For 10 crystals of the NiAs type that contain selenium, the table gives lattice parameter a and density. The values come from r2SCAN calculations run in GPAW. Only the mean atomic mass is not calculated. It is fixed by the formula.

```json
[
  {"crystal": "PbSe", "a (Å)": 4.27, "mean atomic mass (u)": 143.1, "density (g/cm³)": 7.98},
  {"crystal": "InSe", "a (Å)": 4.01, "mean atomic mass (u)": 96.9, "density (g/cm³)": 6.37},
  {"crystal": "NiSe", "a (Å)": 3.66, "mean atomic mass (u)": 68.8, "density (g/cm³)": 7.51},
  {"crystal": "ZnSe", "a (Å)": 3.78, "mean atomic mass (u)": 72.2, "density (g/cm³)": 6.33},
  {"crystal": "TlSe", "a (Å)": 4.14, "mean atomic mass (u)": 141.7, "density (g/cm³)": 8.62},
  {"crystal": "BeSe", "a (Å)": 3.52, "mean atomic mass (u)": 44.0, "density (g/cm³)": 4.92},
  {"crystal": "CdSe", "a (Å)": 4.01, "mean atomic mass (u)": 95.7, "density (g/cm³)": 6.84},
  {"crystal": "CoSe", "a (Å)": 3.53, "mean atomic mass (u)": 69.0, "density (g/cm³)": 7.93},
  {"crystal": "MgSe", "a (Å)": 3.85, "mean atomic mass (u)": 51.6, "density (g/cm³)": 4.17},
  {"crystal": "PdSe", "a (Å)": 3.84, "mean atomic mass (u)": 92.7, "density (g/cm³)": 8.32}
]
```

On the whole, mean atomic mass follows lattice parameter a: where the lattice parameter a is larger, the mean atomic mass tends to be higher. Compare MgSe with ZnSe. MgSe has the larger lattice parameter a, 3.85 Å against 3.78 Å, and still its mean atomic mass of 51.6 u is lower than the 72.2 u of ZnSe. At the top of the range in lattice parameter a stands PbSe with 4.27 Å. At the bottom stands BeSe with 3.52 Å.